## Outward shift of the neighbours, maximum shift of a host atom and defect formation energy of point defects in crystals that contain selenium

Calculations with PET-OMat-S in UPET gave the outward shift of the neighbours, maximum shift of a host atom and defect formation energy of the 10 point defects in crystals that contain selenium listed here.

| crystal | crystal structure | defect | mean outward shift of neighbours (Å) | max. shift of a host atom (Å) | defect formation energy (eV) |
|---|---|---|---|---|---|
| Sn2SeS3 | – | S-on-Se antisite, sheet, cell of 36 atoms | 0.00 | 0.0 | -0.1 |
| Zn3TeSeS | P3m1 | S-on-Se antisite, cell of 24 atoms | -0.08 | 0.1 | -0.1 |
| Zn2TeSe | P-4m2 | Se-on-Te antisite, cell of 32 atoms | -0.13 | 0.1 | -0.5 |
| Sn2TeSe | R-3m | Sn vacancy, cell of 27 atoms | 0.07 | 0.2 | 0.5 |
| AlAgSe2 | I-42d | Ag vacancy, cell of 31 atoms | -0.15 | 0.2 | 0.3 |
| MgZn5Te3Se3 | P3m1 | Mg-on-Te antisite (next to 3 Mg and 1 Zn), cell of 36 atoms | 0.05 | 0.3 | 3.6 |
| Tl3AsSe3 | R3m | Se vacancy, cell of 27 atoms | -0.12 | 0.4 | 1.3 |
| Cu2SeS | P3m1 | S vacancy (site 2 of 3), cell of 35 atoms | 0.28 | 0.6 | 1.2 |
| Cd4Se3S | P3m1 | S vacancy, cell of 31 atoms | -0.18 | 0.8 | 2.6 |
| Zn2Cd2Se3S | Pm | Se vacancy (site 3 of 3), cell of 31 atoms | -0.05 | 1.1 | 3.0 |

A higher defect formation energy mostly went together with a larger maximum shift of a host atom. An exception was the Mg-on-Te antisite in MgZn5Te3Se3: its defect formation energy of 3.6 eV was higher than the 1.2 eV of the S vacancy in Cu2SeS, yet its maximum shift of a host atom, 0.3 Å, was smaller than that of the S vacancy in Cu2SeS, 0.6 Å. No crystal in the table exceeded the Mg-on-Te antisite in MgZn5Te3Se3 in defect formation energy, which came to 3.6 eV, and none fell below the Se-on-Te antisite in Zn2TeSe, at -0.5 eV. Each defect was neutral, and its energy was referred to atoms exchanged with the pure elements.